## Calculated lattice parameter a and density for crystals of space group Pmm2 that contain selenium

Here are 10 crystals of space group Pmm2 that contain selenium with their lattice parameter a and density. The values come from LDA calculations run in GPAW. The mean atomic mass column comes straight from the formula, not from the calculations.

| crystal | a (Å) | mean atomic mass (u) | density (g/cm³) |
|---|---|---|---|
| NaTiSeS | 3.87 | 45.47 | 3.1 |
| Zn4TeSe2S | 3.96 | 72.39 | 5.5 |
| ZnCdTeSe | 4.20 | 96.09 | 6.0 |
| MgHgTeSe | 4.40 | 107.87 | 6.1 |
| CdSnTeSe | 4.28 | 109.42 | 6.9 |
| ZnHgTeSe | 4.21 | 118.14 | 7.2 |
| Cd3HgTe2Se2 | 4.41 | 118.87 | 6.6 |
| SnPbSe2 | 4.21 | 120.96 | 7.6 |
| Cd2Hg2Te2SeS | 4.37 | 124.03 | 7.0 |
| CdHgTeSe | 4.41 | 129.89 | 7.2 |

Averaged over the 5 crystals that contain mercury, the lattice parameter a is 4.36 Å, compared with 4.10 Å for the others. Going up in mean atomic mass, the lattice parameter a mostly goes up as well: a higher mean atomic mass tends to come with a larger lattice parameter a. SnPbSe2 and MgHgTeSe go against it. The mean atomic mass of SnPbSe2 is higher than that of MgHgTeSe (120.96 u and 107.87 u), but the lattice parameter a of SnPbSe2 is smaller: 4.21 Å compared with 4.40 Å. Cd2Hg2Te2SeS and Cd3HgTe2Se2 are another exception: Cd2Hg2Te2SeS has the higher mean atomic mass (124.03 u against 118.87 u), but its lattice parameter a is smaller (4.37 Å against 4.41 Å).